### Calculated mean nearest-neighbour distance and density for crystals of space group R3m

The table lists mean nearest-neighbour distance and density for 15 crystals of space group R3m, all calculated with PBE+D3(BJ) in VASP 6.6.1.

```
crystal      mean nearest-neighbour distance (Å)  density (g/cm³)
MgMnPCl                                     2.49             3.22
Nb3SnS8                                     2.48             4.63
VSbN2Cl2                                    2.24             4.63
ZnCdAsBr                                    2.51             4.82
Y4Te3S3                                     2.85             4.99
CdSnS3                                      2.57             5.02
In2NCl                                      2.47             5.19
Sc2TeSeO                                    2.47             5.42
GaInSbN                                     2.19             6.12
ZnSnO3                                      2.05             6.38
NbTeS                                       2.57             6.45
BiSb3Te4S2                                  2.92             6.56
ScBiTeSe2                                   2.82             6.58
BiAs3Te4Se2                                 2.86             6.85
TaS2                                        2.46             7.35
```

Of all entries, TaS2 shows the highest density (7.35 g/cm³) and MgMnPCl the lowest (3.22 g/cm³). Sorting by density does not put the mean nearest-neighbour distance in any recognisable order. Mean density: 4.35 g/cm³ for the 3 crystals that contain chlorine, 5.93 g/cm³ for the rest. Caution: some of these crystals exist only on paper, and the calculations cannot tell which of them can be made.